**Table of density, mean nearest-neighbour distance and effective electron mass for crystals that contain arsenic**

We ran r2SCAN calculations in VASP for 18 crystals that contain arsenic, and the table gives their density, mean nearest-neighbour distance and effective electron mass. Mean atomic masses are listed for reference. They follow from the formula alone. Keep in mind that these calculations say nothing about whether every crystal here can actually be made. Some exist only on paper.

| crystal | density (g/cm³) | mean nearest-neighbour distance (Å) | electron mass (mₑ) | mean atomic mass (u) |
|---|---|---|---|---|
| ZrRhAs (half-Heusler) | 8.0 | 2.631 | 0.37 | 89.69 |
| PbSbAsO6 (P312) | 6.7 | 1.947 | 0.38 | 55.54 |
| Tl2SnBiAsS6 (P3) | 5.6 | 2.555 | 0.41 | 91.25 |
| ZnSnAs2 (I-42d) | 5.5 | 2.505 | 0.02 | 83.48 |
| Ag3AsS3 (C2/c) | 5.4 | 2.361 | 0.97 | 70.67 |
| AgAsO3 (R3m) | 5.4 | 1.810 | 0.33 | 46.16 |
| Ga2In4As5P (Cm) | 5.3 | 2.498 | 0.03 | 83.69 |
| Ga3In3As5P (P1) | 5.3 | 2.480 | 0.04 | 79.93 |
| Ga7As6P (R3m) | 5.1 | 2.431 | 0.07 | 69.18 |
| Ga2In3As3P2 (R3m) | 5.1 | 2.484 | 0.04 | 77.06 |
| AlGa3InAs4P (Cm) | 4.9 | 2.441 | 0.07 | 68.16 |
| AlInAs2 (I-42d) | 4.8 | 2.505 | 0.08 | 72.91 |
| AlIn2As2P (I-4m2) | 4.7 | 2.516 | 0.08 | 72.91 |
| Ga2InAsP2 (P3m1) | 4.7 | 2.420 | 0.09 | 65.19 |
| AlBAs2 (I2_12_12_1) | 4.3 | 2.203 | 0.35 | 46.91 |
| Mg2AsP7 (P1) | 2.8 | 2.277 | 0.42 | 34.04 |
| Al4AsP3 (P-43m) | 2.7 | 2.385 | 0.30 | 34.47 |
| K4BeAsP (R3m) | 1.9 | 2.767 | 0.31 | 38.76 |

There is a tendency for the density to be higher in crystals whose mean atomic mass is higher. AlIn2As2P and AgAsO3 go against this. The mean atomic mass is 72.91 u for AlIn2As2P and 46.16 u for AgAsO3, while the density is 4.7 g/cm³ for AlIn2As2P and 5.4 g/cm³ for AgAsO3, so AlIn2As2P has the lower density despite its higher mean atomic mass. For AlIn2As2P the volume per atom is 25.556 Å³, and for AgAsO3 it is 14.318 Å³. This is why AlIn2As2P ends up less dense, even with the heavier atoms.